## Table of outward shift of the neighbours, density of states near the Fermi level and defect formation energy for point defects in crystals that contain molybdenum

Using the unnamed code with r2SCAN, the outward shift of the neighbours, density of states near the Fermi level and defect formation energy were calculated for 10 point defects in crystals that contain molybdenum. The table shows the results.

```
crystal,crystal structure,defect,mean outward shift of neighbours (Å),DOS within 0.4 eV of the Fermi level (states/eV per atom),defect formation energy (eV)
TaW2Mo2N5,P-6m2,"Ta vacancy, cell of 39 atoms",0.058,0.5,1.4
TaWMo2N4,P-6m2,"N vacancy (next to 3 Mo and 3 Ta), cell of 31 atoms",0.012,0.4,3.3
MoN,P6_3mc,"Mo vacancy (site 2 of 2), cell of 31 atoms",0.004,0.4,0.1
WMo3N4,P-3m1,"Mo vacancy (site 2 of 2), cell of 31 atoms",0.002,0.4,-0.1
TaMoN2,P-6,"Ta vacancy (3-fold site), cell of 35 atoms",-0.003,0.4,2.2
WMo,Imma,"W vacancy, cell of 35 atoms",-0.011,0.5,3.3
NbWMo,P3m1,"Mo-on-Nb antisite, cell of 27 atoms",-0.020,0.5,0.1
Ta2WMoC4,Amm2,"W-on-Ta antisite (site 1 of 2), cell of 24 atoms",-0.026,0.5,0.2
Zr3WMo2N6,R3,"W-on-Mo antisite (site 2 of 2), cell of 36 atoms",-0.026,0.3,0.6
Ta2WMoP4,Amm2,"Ta vacancy (site 2 of 2), cell of 23 atoms",-0.069,0.3,3.5
```

In this table, no clear link between the defect formation energy and the density of states near the Fermi level can be seen. Splitting the table, the 5 crystals that contain tantalum give a mean defect formation energy of 2.1 eV and the remaining ones 0.8 eV.

The defects are neutral, and their energies are for atoms exchanged with the pure elements.